This table gives calculated values of the density of states near the Fermi level and formation energy for 6 crystals that contain scandium. The calculations used rVV10 and were carried out in the unnamed code. Of the quantities listed, the mean atomic mass alone is taken from the formula and not from the calculations.

```
crystal,DOS within 0.2 eV of the Fermi level (states/eV per atom),formation energy (eV/atom),mean atomic mass (u)
ScGaGe2Te5 (P3m1),0.4,-0.41,99.8
Sc2GeTe2Se2 (R-3m),0.8,-0.31,82.2
ScInP2 (P4/mmm),0.3,-0.64,55.4
ScC (rock salt),0.7,-0.27,28.5
ScB3N4 (Imm2),0.1,-0.53,16.7
ScB3N4 (P-6m2),0.2,0.15,16.7
```

As a rule, though with some deviations, the crystals whose mean atomic mass is higher are also those whose density of states near the Fermi level is higher. A counterexample is provided by ScGaGe2Te5 and Sc2GeTe2Se2. With a mean atomic mass of 99.8 u, ScGaGe2Te5 exceeds the 82.2 u of Sc2GeTe2Se2 in this respect, yet its density of states near the Fermi level is lower: 0.4 states/eV per atom, as opposed to 0.8 states/eV per atom for Sc2GeTe2Se2. The density of states near the Fermi level ranges from 0.1 states/eV per atom for ScB3N4 (Imm2) to 0.8 states/eV per atom for Sc2GeTe2Se2.